The table lists the formation energy and net spin moment per atom outside the frozen 4f shells of 12 crystals of three elements, calculated with PBE in VASP.

```
crystal              formation energy (eV/atom)  net moment per atom, without frozen 4f (μB)
ErVB4 (Pbam)                              -0.73                                          0.0
DyAl8Fe4 (I4/mmm)                         -0.43                                          0.4
ErAl2Ni9 (P4/mmm)                         -0.38                                          0.1
Dy3Al6Fe2 (Pmmn)                          -0.33                                          0.3
Er3MnC4 (Immm)                            -0.27                                          0.2
Nd2CrAl3 (P6_3/mmc)                       -0.21                                          0.0
Dy8MnAl3 (P6_3mc)                         -0.19                                          0.1
PrVB2 (Pnma)                              -0.04                                          0.0
TmCr4C4 (P4_2/n)                          -0.04                                          0.0
PrCrC2 (P4_1)                             -0.03                                          0.5
Tm2MnC2 (P4/mbm)                           0.00                                          0.6
TmMg9Co2 (P6/mmm)                          0.09                                          0.0
```

The formation energy is highest for TmMg9Co2, with 0.09 eV/atom, and lowest for ErVB4, with -0.73 eV/atom. The table shows no clear relation between the formation energy and the net spin moment per atom outside the frozen 4f shells.